**Crystals of space group P3m1: volume per atom and elastic constant C13**

Using CP2K at the PBE+D3 level, we have calculated the volume per atom and elastic constant C13 of 8 crystals of space group P3m1, and the table below sets them side by side.

```
crystal     volume per atom (Å³)  C13 (GPa)
SiPb3                      36.77         19
ZnCdSe2                    25.82         37
Al3SbAsP                   24.31         33
GaIn2Sb3                   33.91         24
Al3AsP2                    21.41         39
AlIn3SbAs3                 29.27         27
CdZnS2                     22.46         46
Cd3TeSeS                   29.49         35
```

The table suggests that the volume per atom generally runs against the elastic constant C13: crystals whose elastic constant C13 is higher mostly have a volume per atom that is smaller. The tendency does not hold for ZnCdSe2 and Al3SbAsP. With a higher elastic constant C13 (37 GPa against 33 GPa), ZnCdSe2 still has a larger volume per atom (25.82 Å³ against 24.31 Å³).